Computed surface energy, electron affinity, minimum direct gap and ionisation energy for films with (11-20) faces

Here are the surface energy, electron affinity, minimum direct gap and ionisation energy I calculated for 8 films with (11-20) faces, using PBE as implemented in SIESTA.

| crystal | crystal structure | film | surface energy (J/m²) | electron affinity (eV) | minimum direct gap (eV) | ionisation energy (eV) |
|---|---|---|---|---|---|---|
| InCuSeS(11-20) | R3m | 4.0 Å | 0.268 | 3.9 | 1.5 | 5.48 |
| AlIn2Sb2As(11-20) | P3m1 | 4.5 Å | 0.316 | 3.5 | 1.5 | 4.95 |
| Al3GaSb4(11-20) | R3m | 4.4 Å | 0.459 | 3.4 | 1.5 | 4.89 |
| Ga3AsPN(11-20) | P3m1 | 5.6 Å | 0.507 | 4.3 | 0.9 | 5.04 |
| GaP(11-20) | wurtzite | 3.9 Å | 0.561 | 3.7 | 2.1 | 5.68 |
| BeSe(11-20) | wurtzite | 7.3 Å | 0.588 | 3.0 | 3.3 | 6.30 |
| Al4SbAs3(11-20) | R3m | 8.3 Å | 0.633 | 4.0 | 1.3 | 5.02 |
| ScGaIn2O6(11-20) | P-6m2 | 6.9 Å | 1.141 | 4.0 | 1.6 | 5.57 |

No crystal in the table has a minimum direct gap above that of BeSe(11-20), which is 3.3 eV, or below that of Ga3AsPN(11-20), which is 0.9 eV. The minimum direct gap and the ionisation energy broadly go together here, so that a larger minimum direct gap usually comes with a higher ionisation energy. An example that does not follow the pattern is Al3GaSb4(11-20), whose minimum direct gap of 1.5 eV exceeds the 0.9 eV of Ga3AsPN(11-20), while the ionisation energy of Al3GaSb4(11-20) (4.89 eV) is lower than that of Ga3AsPN(11-20) (5.04 eV). Among the crystals that contain arsenic, of which there are 3, the mean minimum direct gap comes to 1.2 eV. The other crystals have a mean of 2.0 eV.